Table of effective electron mass and band gap for 6 crystals of space group P3m1. The calculations were done in VASP with PBE+D3(BJ). The crystal structures were relaxed beforehand with PBEsol. For the mean atomic mass, the formula is all we need, so it isn't a result of the calculations.

```json
[
  {"crystal": "Cu2ICl", "electron mass (mₑ)": 0.21, "band gap (eV)": 0.6, "mean atomic mass (u)": 72.4},
  {"crystal": "Zn4TeSeS2", "electron mass (mₑ)": 0.13, "band gap (eV)": 0.4, "mean atomic mass (u)": 66.5},
  {"crystal": "MgZn3TeS3", "electron mass (mₑ)": 0.17, "band gap (eV)": 0.4, "mean atomic mass (u)": 55.5},
  {"crystal": "MgZn2CdS4", "electron mass (mₑ)": 0.19, "band gap (eV)": 1.9, "mean atomic mass (u)": 49.5},
  {"crystal": "MgZn2Cd3O6", "electron mass (mₑ)": 0.16, "band gap (eV)": 0.4, "mean atomic mass (u)": 49.0},
  {"crystal": "Mg3Zn2CdO6", "electron mass (mₑ)": 0.30, "band gap (eV)": 1.6, "mean atomic mass (u)": 34.3}
]
```

Of all crystals in the table, Mg3Zn2CdO6 has the largest effective electron mass (0.30 mₑ) and Zn4TeSeS2 the smallest effective electron mass (0.13 mₑ). On the whole, crystals with a larger effective electron mass also have a larger band gap, though not every pair follows this. Not every pair follows it. For Cu2ICl the effective electron mass is 0.21 mₑ and for MgZn2CdS4 it is 0.19 mₑ, but the band gap of Cu2ICl (0.6 eV) is smaller than that of MgZn2CdS4 (1.9 eV). On average, the effective electron mass is 0.16 mₑ for the 3 crystals that contain sulfur and 0.22 mₑ for the others. Usually the band gaps from PBE+D3(BJ) fall below the measured ones.